## Young's modulus, density and Poisson's ratio of crystals of space group R-3m that contain arsenic from calculation

The table below collects the calculated Young's modulus, density and Poisson's ratio of 16 crystals of space group R-3m that contain arsenic, obtained with PET-OMAD-S in UPET.

| crystal | Young's modulus (GPa) | density (g/cm³) | Poisson's ratio |
|---|---|---|---|
| AlIn4Sb4As | 50.7 | 6.8 | 0.347 |
| Ga6As | 55.5 | 5.0 | 0.288 |
| Ca2AsCl | 59.8 | 3.1 | 0.220 |
| YSc3As4 | 128.2 | 5.2 | 0.243 |
| Ta2Nb3As5 | 125.5 | 9.4 | 0.362 |
| Ca2AsBr | 49.7 | 3.6 | 0.235 |
| As | 88.5 | 6.0 | 0.221 |
| K4CdAs2 | 18.6 | 2.7 | 0.293 |
| K4ZnAs2 | 16.7 | 2.5 | 0.320 |
| K3Cu3As2 | 34.8 | 4.0 | 0.282 |
| Hf2AsC | 251.3 | 11.9 | 0.253 |
| Ba2AsCl | 39.3 | 4.5 | 0.253 |
| Al2AsP | 112.2 | 3.9 | 0.297 |
| MgHfAs2 | 104.9 | 7.3 | 0.277 |
| TaNbAs2 | 104.0 | 9.9 | 0.392 |
| Ca2AsI | 48.0 | 3.9 | 0.232 |

In general, a higher Young's modulus goes together with a higher density, though not in every case. An exception appears with Al2AsP and AlIn4Sb4As. Although Al2AsP has the higher Young's modulus (112.2 GPa against 50.7 GPa), its density of 3.9 g/cm³ is lower than the 6.8 g/cm³ of AlIn4Sb4As. In the comparison of Ca2AsCl with Ba2AsCl, the tendency is also broken. Here Ca2AsCl shows the higher Young's modulus, 59.8 GPa as opposed to 39.3 GPa, but a density of 3.1 g/cm³ that is lower than the 4.5 g/cm³ of Ba2AsCl. Down the series Ca2AsCl 59.8 GPa, Ca2AsBr 49.7 GPa, Ca2AsI 48.0 GPa, the Young's modulus falls at each step. Between K4ZnAs2 and Hf2AsC lies the full spread in Young's modulus, from 16.7 GPa to 251.3 GPa. Splitting the table, the 3 crystals that contain potassium average 23.4 GPa in Young's modulus, and the rest 93.7 GPa.